The following table contains calculated values of the work function and density of states near the Fermi level for 11 films with (100) faces. The calculations were performed in SIESTA 5.4.2 with vdW-DF-cx.

\begin{tabular}{lrrrr}
\hline
crystal & crystal structure & film & work function (eV) & DOS within 0.2 eV of the Fermi level (states/eV per atom) \\
\hline
TiCu(100) & – & 8 Å, Cu at the surface & 3.08 & 0.97 \\
Ti5Co2Cu3(100) & – & 8 Å, Co at the surface & 3.27 & 1.12 \\
Ti5Cu3Ag2(100) & – & 8 Å, Ag at the surface & 3.35 & 1.04 \\
Ti5Al2Cu3(100) & – & 8 Å, Al at the surface & 3.47 & 0.90 \\
ReMo2(100) & Fmmm & 4.7 Å & 3.76 & 1.38 \\
GaSb(100) & – & 11 Å, Sb at the surface & 4.24 & 0.36 \\
HfCoNiSi2(100) & I-4m2 & 3.7 Å & 4.30 & 0.60 \\
Ga2SbP(100) & – & 11 Å, P at the surface & 4.51 & 0.45 \\
Ga2SbAs(100) & – & 11 Å, As at the surface & 4.64 & 0.43 \\
TiNbO4(100) & Cmmm & 13.2 Å & 4.92 & 0.44 \\
TiIrO4(100) & Cmmm & 9.6 Å & 5.94 & 0.60 \\
\hline
\end{tabular}

As a rule, though not without exceptions, the crystals with the larger work function are those with the lower density of states near the Fermi level. This does not hold for TiIrO4(100) and GaSb(100). The work function is 5.94 eV for TiIrO4(100) and 4.24 eV for GaSb(100), whereas the density of states near the Fermi level is 0.60 states/eV per atom for TiIrO4(100) and 0.36 states/eV per atom for GaSb(100), so that the density of states near the Fermi level of TiIrO4(100) is higher. Separating the 4 crystals that contain copper from the rest gives mean work functions of 3.29 eV and 4.62 eV, respectively.